## Crystals that contain yttrium: band gap and effective electron mass

Calculated values (revPBE, GPAW 26.7.0) of the band gap and effective electron mass are listed for 6 crystals that contain yttrium. All structures were first relaxed with PBEsol. The mean atomic mass is not a calculated result. It follows from the formula.

```
crystal           mean atomic mass (u)  band gap (eV)  electron mass (mₑ)
LuYAl2O6 (P-3m1)                  41.4           3.71               0.398
YAlGaN3 (P1)                      37.9           2.46               0.648
Y2TeO2 (I4/mmm)                   67.5           1.11               1.898
YAl4GaN6 (Cm)                     29.2           2.83               0.272
LaYO3 (P3m1)                      55.2           4.17               1.059
YAlGaN3 (Cm)                      37.9           2.47               0.644
```

The effective electron mass tends to be larger where the mean atomic mass is higher. Counterexample: LuYAl2O6 and YAlGaN3 (P1). Mean atomic mass: 41.4 u and 37.9 u. Effective electron mass: 0.398 mₑ and 0.648 mₑ. So LuYAl2O6 has the higher mean atomic mass and yet the smaller effective electron mass. The effective electron mass is largest for Y2TeO2 (1.898 mₑ) and smallest for YAl4GaN6 (0.272 mₑ). The 3 crystals that contain oxygen have a mean effective electron mass of 1.118 mₑ, the others one of 0.521 mₑ.